Crystals of space group Cm: calculated band gap and effective electron mass

What follows is a table of 11 crystals of space group Cm with their band gap and effective electron mass. None of the values is measured. All were calculated at the LAK level using VASP 6.6.1. The structures used here were not relaxed with the same method. They had been relaxed earlier with PBEsol.

```
crystal      band gap (eV)  electron mass (mₑ)
GaIn2P3                1.8                0.14
ScGaInN3               2.1                0.23
GaB4P5                 1.0                0.31
MnCdSe2                2.1                0.22
Si9Ge                  1.1                0.28
In2SiGeO7              3.4                0.32
Ga3In2As3P2            1.4                0.09
Ga2InBN4               1.7                0.23
Cs4P3Cl3               0.8                2.87
Be3CdTe4               2.2                0.47
ZrSnPb2O6              3.3                0.35
```

Of all the crystals listed, In2SiGeO7 has the largest band gap (3.4 eV) and Cs4P3Cl3 the smallest (0.8 eV). We see no systematic link between the effective electron mass and the band gap among these crystals. If we separate out the 4 crystals that contain phosphorus, their mean band gap is 1.2 eV, against 2.3 eV for the rest.